For 18 crystals that contain germanium, we calculated the mean nearest-neighbour distance and minimum optical phonon frequency with r2SCAN, using the unnamed plane-wave code, and the results are collected in the table below. The mean atomic mass in the table is not a calculated result, but follows directly from the chemical formula.

```
crystal,mean nearest-neighbour distance (Å),mean atomic mass (u),min. optical phonon at Γ (cm⁻¹)
ZnAu2GeTe4 (I-4),2.670,130.3,18.73
Ge2Sb2Te4Se (Cm),2.758,108.7,-42.42
GeSn (Pmma),2.599,95.7,53.37
BaGe2 (CdI2 type),2.849,94.2,101.24
MgCu2GeTe4 (I-42m),2.611,91.8,49.77
K2Ag2GeSe4 (Fddd),2.627,75.8,22.29
SiGe4Sn (P3m1),2.462,72.9,49.42
TiMoGe2 (P4mm),2.669,72.3,126.02
Zn2Ge (antifluorite),2.582,67.8,128.75
MgGeAs2 (I-42d),2.482,61.7,76.94
Ge3C (P2/m),2.019,57.5,62.37
HfGeO4 (C2/m),1.834,52.5,79.60
HfGeO4 (I4_1/a),1.831,52.5,143.50
MgGeAsN (P3m1),2.049,46.5,131.18
ZrTiGe2O6 (Pmm2),1.942,38.0,-201.78
SiGe5N8 (I-4),1.804,35.9,162.85
Zr2SiGeO8 (I-4m2),1.758,34.3,122.60
Si6GeC5 (P31m),1.938,25.1,192.28
```

The mean nearest-neighbour distance ranges from 1.758 Å for Zr2SiGeO8 up to 2.849 Å for BaGe2. The mean nearest-neighbour distance and the mean atomic mass largely move together, so a larger mean nearest-neighbour distance mostly comes with a higher mean atomic mass. The trend does not hold for TiMoGe2 and GeSn. Although the mean nearest-neighbour distance of TiMoGe2, 2.669 Å, is larger than that of GeSn, 2.599 Å, its mean atomic mass is lower, at 72.3 u against 95.7 u. The mean nearest-neighbour distance of ZnAu2GeTe4 (2.670 Å) is close to that of K2Ag2GeSe4 (2.627 Å), whereas their mean atomic mass is clearly different (130.3 u and 75.8 u).

The phonon frequencies are tabulated with imaginary modes given as negative numbers, so any negative value signals that the structure is unstable as it stands.